Calculations with rev-vdW-DF2 in Quantum ESPRESSO 7.5 gave the minimum direct gap, volume per atom and density of 11 crystals of space group R-3m. The table shows the results. The column for mean atomic mass does not come from the calculations. It is taken from the formula.

| crystal | minimum direct gap (eV) | volume per atom (Å³) | density (g/cm³) | mean atomic mass (u) |
|---|---|---|---|---|
| GaS | 1.31 | 21.8 | 3.9 | 51 |
| SnS2 | 1.03 | 23.5 | 4.3 | 61 |
| BeTe | 2.77 | 23.5 | 4.8 | 68 |
| SnPbBr4 | 2.15 | 35.0 | 5.1 | 108 |
| CdBr2 | 2.78 | 29.3 | 5.1 | 91 |
| ZrSe2 | 1.06 | 26.1 | 5.3 | 83 |
| P2Te2Se | 0.43 | 24.4 | 5.4 | 79 |
| CdSnF4 | 3.20 | 14.9 | 5.7 | 51 |
| ZnTe | 0.76 | 27.8 | 5.8 | 96 |
| PbSb2Te4 | 0.17 | 33.2 | 6.9 | 137 |
| Tl2O | 0.53 | 23.3 | 10.1 | 142 |

There is a trend between the density and the mean atomic mass. Crystals with a higher density mostly show a higher mean atomic mass. CdSnF4 and SnPbBr4 go against this trend. CdSnF4 has the higher density of the two, 5.7 g/cm³ against 5.1 g/cm³. Yet its mean atomic mass is lower: 51 u against 108 u.

SnPbBr4 has heavier atoms, yet it is less dense than CdSnF4. Its atoms take up more room, at 35.0 Å³ against 14.9 Å³. That accounts for the difference. P2Te2Se and CdBr2 are another exception. P2Te2Se has the higher density, with 5.4 g/cm³ against 5.1 g/cm³. Yet its mean atomic mass is lower than that of CdBr2, with 79 u against 91 u. The atoms of CdBr2 are heavier than those of P2Te2Se. They also take up more room, 29.3 Å³ per atom against 24.4 Å³. This is why CdBr2 is still the less dense crystal.